### Computed density and volume per atom for crystals that contain sulfur

The table that follows gathers 10 crystals that contain sulfur together with their density and volume per atom. The values are not measured but calculated, with PBEsol as implemented in Quantum ESPRESSO 7.5. The mean atomic mass is derived from the formula of each crystal and not from the calculations.

```
crystal	density (g/cm³)	volume per atom (Å³)	mean atomic mass (u)
CsS3Cl (R3m)	2.3	38.887	52.9
Ti2S3O (Amm2)	3.6	16.163	34.7
Ga2S3 (Imm2)	3.7	21.203	47.1
KPtS6I (P312)	3.8	26.776	61.5
BaS2 (C2/c)	3.9	28.433	67.2
CrFeNi4S8 (F-43m)	4.9	14.385	42.8
TaVS4 (Cmmm)	5.5	18.277	60.0
Ge4Se3S (Pm-3m)	5.6	20.902	69.9
Ag2S (antifluorite)	7.3	18.832	82.6
Zr2Hf4CS5 (Cm)	9.1	16.250	89.1
```

Looking down the table, I see that the crystals with a higher mean atomic mass mostly show a higher density too. I note an exception in CsS3Cl and CrFeNi4S8. Although CsS3Cl has a higher mean atomic mass (52.9 u) than CrFeNi4S8 (42.8 u), its density of 2.3 g/cm³ is lower than the 4.9 g/cm³ found for CrFeNi4S8. Although its atoms are heavier, CsS3Cl is the less dense of the two because they take up more room, with a volume per atom of 38.887 Å³ against 14.385 Å³ for CrFeNi4S8. The highest density in the table belongs to Zr2Hf4CS5 and the lowest to CsS3Cl.